Calculated elastic constant C13 and elastic constant C12 of crystals that contain silicon

For each of 11 crystals that contain silicon, we calculated the elastic constant C13 and elastic constant C12 with PET-OMAD-S, using UPET, and the results are collected in the table below.

```
crystal      structure  C13 (GPa)  C12 (GPa)
Ta2V2SiC3          R3m     164.83        174
Si5Ge6Sn         P-4m2      50.97         31
Si3C             P-3m1      80.65         81
Si4Ge4SnC          R3m      48.88         54
TaSi7C8           P3m1      81.72        105
NbV4Si3         I4/mcm     100.23         96
WMoSi4          P4/mmm      96.95        115
Si2BP            I-42d      76.26         77
Si2GeSn          P-4m2      49.13         28
Ta3Al2Si2C3        R3m     107.26        109
SiGe5N8            I-4     161.94        159
```

If you sort the table by elastic constant C12, you will find that a higher elastic constant C12 generally means a higher elastic constant C13. Not every pair follows this pattern. Compare Si4Ge4SnC and Si5Ge6Sn: Si4Ge4SnC has the higher elastic constant C12, 54 GPa to 31 GPa, and still its elastic constant C13, 48.88 GPa, is lower than the 50.97 GPa of Si5Ge6Sn.